## Table of effective electron mass, mean nearest-neighbour distance and effective hole mass for crystals that contain magnesium

The data set covers 12 crystals that contain magnesium. Their effective electron mass, mean nearest-neighbour distance and effective hole mass are computed values, from PBE calculations run in the unnamed code. Mean atomic masses are included for reference and are derived from the formulae, not from the calculations.

```
crystal               electron mass (mₑ)  mean nearest-neighbour distance (Å)  hole mass (mₑ)  mean atomic mass (u)
Mg3ZnHg2Te6 (P3m1)                 0.061                               2.7979             0.2                108.76
Mg4Cu4AsP3 (P-43m)                 0.073                               2.5363             0.2                 43.27
Mg3Zn5Te8 (Cm)                     0.118                               2.7032             0.3                 88.79
Mg2ZnCd3Se5S (P3m1)                0.126                               2.5801             0.3                 73.18
MgZn2Cd3Se2S4 (P3m1)               0.138                               2.4739             0.4                 64.87
Mg2Zn3CdSe5S (P3m1)                0.141                               2.5156             0.4                 65.34
MgZn7O8 (Pm)                       0.173                               1.9952             0.5                 38.12
Mg3Cd3Se2S4 (P3m1)                 0.181                               2.5311             0.6                 58.03
MgZnSnO4 (Pmc2_1)                  0.220                               1.9794             3.0                 38.91
MgGeN2 (Pna2_1)                    0.239                               1.9309             0.6                 31.24
Mg3CdO4 (P3m1)                     0.329                               2.0127             1.2                 31.17
Mg4As2O9 (P-3)                     0.365                               1.8973             2.4                 26.07
```

As a rule, though not without exception, a larger effective electron mass is accompanied by a larger effective hole mass in this set. One counter-example is Mg3CdO4, whose effective electron mass of 0.329 mₑ is larger than the 0.220 mₑ of MgZnSnO4. Even so, its effective hole mass is smaller, at 1.2 mₑ compared with 3.0 mₑ.